The table lists the change in volume per atom, substitution energy, distance to the site's neighbours and maximum gap near the Fermi level of 15 point defects in crystals that contain aluminium, calculated with PBE in VASP 6.6.1.

| crystal | crystal structure | defect | change in volume (%) | substitution energy (eV) | mean distance to neighbours (Å) | max. gap near the Fermi level (eV) |
|---|---|---|---|---|---|---|
| GaAlN2 | Cm | O-doped, cell of 36 atoms | 1.250 | −0.6 | 2.0147 | 2.437 |
| Al2AsP | R3m | S-doped, +1.2% biaxial strain in the (0001) plane, cell of 28 atoms | −0.714 | 0.1 | 2.4592 | 1.545 |
| AlGa2N3 | P3m1 | Si-doped, cell of 24 atoms | −0.567 | 0.3 | 1.7967 | 2.149 |
| AlGa2AsP2 | Imm2 | N-doped, cell of 30 atoms | −3.937 | 0.5 | 2.0420 | 1.016 |
| LaYAl2O6 | R32 | Sc-doped, cell of 40 atoms | −0.553 | 1.1 | 2.1432 | 3.818 |
| CdAl2O4 | spinel | Cu-doped, cell of 28 atoms | −2.515 | 1.4 | 2.0131 | 2.068 |
| Al3GaIn2N6 | P3m1 | Zn-doped, cell of 48 atoms | −0.061 | 2.0 | 2.0544 | 1.091 |
| Ti2AlPt2P | R3m | Au-doped, cell of 24 atoms | 1.238 | 2.3 | 2.6466 | 0.687 |
| Al5GaAs6 | Pmm2 | C-doped, cell of 24 atoms | −5.302 | 2.3 | 2.0232 | 1.067 |
| Al4AsP3 | Amm2 | Pb-doped, cell of 32 atoms | 2.599 | 2.4 | 2.7144 | 0.814 |
| Al4GaAsP4 | Cm | Si-doped, cell of 30 atoms | 0.912 | 2.6 | 2.4285 | 1.348 |
| Ga3AlN4 | P3m1 | S-doped, cell of 32 atoms | 4.814 | 2.8 | 2.2868 | 1.697 |
| Al3GaO6 | R-3 | Pb-doped, cell of 40 atoms | 4.379 | 4.9 | 2.2657 | 2.061 |
| AlGa3O6 | R3 | Ge-doped, cell of 40 atoms | 2.264 | 5.4 | 1.9838 | 2.471 |
| MgAlGaO4 | Imma | Sb-doped, cell of 28 atoms | 5.179 | 7.0 | 2.2100 | 1.318 |

- Sb-doped MgAlGaO4 has the highest substitution energy (7.0 eV) and O-doped GaAlN2 the lowest (−0.6 eV).
- The change in volume per atom and the substitution energy tend to increase together: crystals with a larger change in volume per atom mostly have a higher substitution energy.
- One exception is O-doped GaAlN2. Its change in volume per atom is larger than that of C-doped Al5GaAs6 (1.250 % against −5.302 %), but its substitution energy, −0.6 eV, is lower than that of C-doped Al5GaAs6, 2.3 eV.
- The 5 crystals that contain oxygen have a mean substitution energy of 4.0 eV. For the others, the mean is 1.5 eV.